## Minimum direct gap, electron affinity and ionisation energy in sheets that contain iodine

For 12 sheets that contain iodine, the minimum direct gap, electron affinity and ionisation energy given below were obtained from HSE06@PBE calculations performed in GPAW. The calculations used structures previously relaxed with r2SCAN+D3(BJ).

```
crystal	form	minimum direct gap (eV)	electron affinity (eV)	ionisation energy (eV)
PbI2	2 layers	3.2	3.650	6.76
CdI2	2 layers	3.4	3.660	6.86
SbI3	single layer	3.0	3.676	6.50
MgI2	2 layers	4.9	2.402	6.97
NbI2O	single layer	1.9	3.803	5.51
Mg4I5Br3	single layer	4.7	2.330	7.05
HgI2	single layer	2.9	3.886	6.75
LaI3	2 layers	5.0	2.384	7.30
YSbI6	2 layers	3.4	3.207	6.61
ZnI2	3 layers	3.5	3.093	6.59
Cd2I3Cl	3 layers	2.9	4.004	6.89
BiSbI6	2 layers	2.8	3.764	6.53
```

With 5.0 eV, LaI3 shows the largest minimum direct gap of the crystals listed, whereas NbI2O shows the smallest minimum direct gap, 1.9 eV. In most cases, the minimum direct gap is smaller where the electron affinity is larger. Cd2I3Cl and NbI2O depart from this tendency. Cd2I3Cl has the larger electron affinity (4.004 eV against 3.803 eV), yet its minimum direct gap (2.9 eV) is larger than that of NbI2O (1.9 eV).